## Computed values of minimum direct gap and density for crystals of space group I4/mmm

Listed below are the calculated minimum direct gap and density of 8 crystals of space group I4/mmm. All values come from PBEsol calculations carried out in VASP.

| crystal | minimum direct gap (eV) | density (g/cm³) |
|---|---|---|
| Li2P2C | 0.90 | 1.240 |
| KNa2BN2 | 2.28 | 2.265 |
| K2CdCl4 | 3.60 | 2.673 |
| Sc3Al2N5 | 0.18 | 4.210 |
| BaMg2As2 | 0.86 | 4.449 |
| Sr3Zr2O7 | 3.33 | 5.215 |
| Li3TaO4 | 1.58 | 6.220 |
| ZnPb4Se5 | 0.69 | 7.965 |

The highest density in the table belongs to ZnPb4Se5, at 7.965 g/cm³, and the lowest to Li2P2C, at 1.240 g/cm³. No clear connection between the minimum direct gap and the density can be seen among these crystals.